# Calculated mean nearest-neighbour distance and density of states near the Fermi level for crystals that contain molybdenum

We run PBE calculations in the unnamed code on 7 crystals that contain molybdenum and collect their mean nearest-neighbour distance and density of states near the Fermi level in the table below.

| crystal | mean nearest-neighbour distance (Å) | DOS within 0.2 eV of the Fermi level (states/eV per atom) |
|---|---|---|
| IrMoO5 (Amm2) | 1.89 | 0.278 |
| VMoN2 (P6_3/mmc) | 2.09 | 0.299 |
| MoN (P6_3/mmc) | 2.16 | 0.393 |
| Nb3Mo2N5 (R-3m) | 2.18 | 0.608 |
| TiTaMo4 (Amm2) | 2.72 | 0.651 |
| TiCo3Ir3Mo (Pm) | 2.59 | 0.712 |
| VNi4Mo (C2/m) | 2.53 | 0.796 |

TiTaMo4 has the largest mean nearest-neighbour distance in the table, 2.72 Å, and IrMoO5 has the smallest, 1.89 Å. Density of states near the Fermi level and mean nearest-neighbour distance tend to move together here: a higher density of states near the Fermi level usually comes with a larger mean nearest-neighbour distance. Take VNi4Mo and TiTaMo4. The density of states near the Fermi level of VNi4Mo is higher, 0.796 states/eV per atom against 0.651 states/eV per atom, but its mean nearest-neighbour distance, 2.53 Å, is smaller than that of TiTaMo4, 2.72 Å.